**Point defects in crystals that contain aluminium: density of states near the Fermi level and substitution energy**

For 9 point defects in crystals that contain aluminium, PBEsol calculations in VASP yield the density of states near the Fermi level and substitution energy shown in the table.

<table>
<tr><th>crystal</th><th>crystal structure</th><th>defect</th><th>DOS within 0.4 eV of the Fermi level (states/eV per atom)</th><th>substitution energy (eV)</th></tr>
<tr><td>Al5Mo</td><td>P6_322</td><td>Cd-doped, cell of 36 atoms</td><td>0.25</td><td>1.3</td></tr>
<tr><td>TiTaAl6</td><td>Cmmm</td><td>Sn-doped, cell of 32 atoms</td><td>0.29</td><td>0.8</td></tr>
<tr><td>TiNbAl6</td><td>Cmmm</td><td>Mo-doped, cell of 32 atoms</td><td>0.32</td><td>0.3</td></tr>
<tr><td>MnAl6</td><td>Cmcm</td><td>Co-doped, cell of 28 atoms</td><td>0.32</td><td>−0.4</td></tr>
<tr><td>Al2CuRh</td><td>P4/mmm</td><td>Zn-doped, cell of 32 atoms</td><td>0.32</td><td>0.6</td></tr>
<tr><td>Al2Pt</td><td>antifluorite</td><td>Cd-doped, cell of 24 atoms</td><td>0.39</td><td>1.3</td></tr>
<tr><td>Ti2AlN</td><td>P6_3/mmc</td><td>C-doped, cell of 32 atoms</td><td>0.44</td><td>2.1</td></tr>
<tr><td>YAlPd</td><td>P-62m</td><td>Co-doped, cell of 27 atoms</td><td>0.69</td><td>1.4</td></tr>
<tr><td>MnAlFe2</td><td>Heusler</td><td>Co-doped, cell of 32 atoms</td><td>0.87</td><td>−0.2</td></tr>
</table>

Across the table, the density of states near the Fermi level and the substitution energy vary without a clear connection.